### Ionisation energy, band gap and electron affinity across films with (10-10) faces that contain nitrogen

The table lists the ionisation energy, band gap and electron affinity of 11 films with (10-10) faces that contain nitrogen. All values were calculated with HSE06@PBE in GPAW. Before the calculations, each structure was relaxed with PBEsol.

```
crystal            crystal structure                     film  ionisation energy (eV)  band gap (eV)  electron affinity (eV)
BN(10-10)                   wurtzite                    8.8 Å                    7.21            5.2                   1.986
Al5GaN6(10-10)                  P31m                   14.1 Å                    6.77            4.2                   2.527
AlN(10-10)                  wurtzite                    8.1 Å                    6.56            3.8                   2.733
AlGa4N5(10-10)                     –  14 Å, Al at the surface                    6.32            3.0                   3.301
Al3GaIn2N6(10-10)                  –   9 Å, In at the surface                    5.88            2.1                   3.789
Li3N(10-10)                   P6/mmm                   12.5 Å                    3.62            1.9                   1.763
Ca2HN(10-10)                   P-3m1                   15.0 Å                    2.68            1.4                   1.302
AlIn5N6(10-10)                  P31m                   15.6 Å                    6.04            1.4                   4.688
AlIn3N4(10-10)                     –  12 Å, Al at the surface                    5.90            1.1                   4.778
InN(10-10)                         –  12 Å, In at the surface                    5.83            0.7                   5.125
Ga3As2N(10-10)                     –   10 Å, N at the surface                    5.18            0.5                   4.695
```

As a rule, a higher ionisation energy comes with a larger band gap here, with some exceptions. AlIn3N4(10-10) and Li3N(10-10) are an exception. AlIn3N4(10-10) has a higher ionisation energy than Li3N(10-10) (5.90 eV and 3.62 eV), but a smaller band gap (1.1 eV and 1.9 eV). The band gap is largest for BN(10-10) (5.2 eV) and smallest for Ga3As2N(10-10) (0.5 eV).